Maximum atomic spin moments of crystals that contain oxygen

What follows are the calculated maximum atomic spin moments of 8 crystals that contain oxygen. The method was PBE, and the program was CP2K. The geometries used here were relaxed in advance with PBEsol. The mean atomic mass needs no simulation. Each formula determines it.

\begin{tabular}{lrrr}
\hline
crystal & structure & max. spin moment of an atom (μB) & mean atomic mass (u) \\
\hline
MoO2 & fluorite & 2.26 & 43 \\
VInO3 & Pnma & 2.11 & 43 \\
Li2VAlO4 & Pmmn & 2.03 & 19 \\
TiV2WO8 & Pm & 1.70 & 38 \\
Hf2TiVO8 & Cm & 1.07 & 49 \\
LaTiAl2O6 & I-42m & 1.03 & 34 \\
Ti3TaO8 & Immm & 0.29 & 38 \\
MoPbSeO3 & Amm2 & 0.00 & 72 \\
\hline
\end{tabular}

At the top of the maximum atomic spin moment scale sits MoO2, with 2.26 μB. At the bottom sits MoPbSeO3, with 0.00 μB. The mean atomic mass and the maximum atomic spin moment do not follow each other in any obvious way. Crystals that contain vanadium number 4 here. They have a mean maximum atomic spin moment of 1.73 μB, while the others have one of 0.89 μB.